# Density of states near the Fermi level and maximum atomic spin moment of films with (111) faces

The calculations cover 11 films with (111) faces. They were run with r2SCAN in the unnamed code. The table collects the resulting density of states near the Fermi level and maximum atomic spin moment. The atomic positions and cells had already been relaxed with PBEsol.

| crystal | crystal structure | film | DOS within 0.2 eV of the Fermi level (states/eV per atom) | max. spin moment of an atom (μB) |
|---|---|---|---|---|
| Fe3Pt(111) | Cu3Au type | 4.2 Å | 0.795 | 3.2 |
| FeNi3(111) | – | 8 Å, Ni at the surface | 0.540 | 3.2 |
| Fe2Co3Ni3(111) | – | 8 Å, Co at the surface | 0.657 | 3.1 |
| Fe6AuPt(111) | – | 8 Å, Au at the surface | 1.048 | 3.1 |
| Fe6NiPt(111) | – | 8 Å, Ni at the surface | 1.088 | 3.1 |
| CoNi6Cu(111) | – | 8 Å, Co at the surface | 0.918 | 2.1 |
| Ti2Co3Rh3(111) | – | 8 Å, Rh at the surface | 0.782 | 1.4 |
| MnBe3(111) | Cu3Au type | 9.3 Å | 0.423 | 2.1 |
| Ni6CuPt(111) | – | 8 Å, Pt at the surface | 0.948 | 0.8 |
| Rb2OsBr6(111) | Fm-3m | 6.0 Å | 0.487 | 1.3 |
| CuRu3(111) | Cu3Au type | 4.3 Å | 0.813 | 0.5 |

There is no clear tendency linking the maximum atomic spin moment to the density of states near the Fermi level here. Split the table into two groups. The 5 crystals that contain iron average 3.1 μB in maximum atomic spin moment. The rest average 1.4 μB.